# Band gap and formation energy of crystals that contain zinc

For 17 crystals that contain zinc, the band gap and formation energy were calculated at the PBE level using VASP. The results are collected in the following table.

| crystal | structure | band gap (eV) | formation energy (eV/atom) |
|---|---|---|---|
| ZnSnN2 | P-6m2 | 0.000 | 0.3012 |
| Zn2CdSbP | P4mm | 0.000 | 0.0718 |
| ZnAl | R-3m | 0.000 | 0.0134 |
| Zn2Ag3 | R-3m | 0.000 | -0.0089 |
| Li2Zn | I4/mmm | 0.000 | -0.1189 |
| ZnSnTe2 | R-3m | 0.000 | -0.2150 |
| Mg3ZnCd8Pd2Pt2 | Fmm2 | 0.000 | -0.2443 |
| Zn2FeRu3Si2 | I4mm | 0.000 | -0.2921 |
| ZnCdHg3Te4Se | Cm | 0.000 | -0.2935 |
| Zn3Hg3TeS5 | P3m1 | 0.000 | -0.3783 |
| Zn2SeS | P2_1/m | 0.478 | -0.4989 |
| Zn5Sn2SeS6 | R3m | 0.223 | -0.5849 |
| Mg2Zn2Te2SeS | P4mm | 0.000 | -0.6378 |
| MgZn2S3 | P3m1 | 2.231 | -0.9979 |
| LiScZn2O4 | P4/mmm | 0.000 | -1.7766 |
| Mg3ZnO4 | C2/c | 3.070 | -2.3749 |
| Mg8ZnCdO10 | C2/m | 2.620 | -2.3834 |

A higher formation energy mostly goes with a smaller band gap in this table. The trend does not hold for every pair. Zn2SeS has the higher formation energy (-0.4989 eV/atom against -1.7766 eV/atom), yet its band gap is larger than that of LiScZn2O4 (0.478 eV against 0.000 eV). The formation energy is highest for ZnSnN2 and lowest for Mg8ZnCdO10, at 0.3012 eV/atom and -2.3834 eV/atom respectively.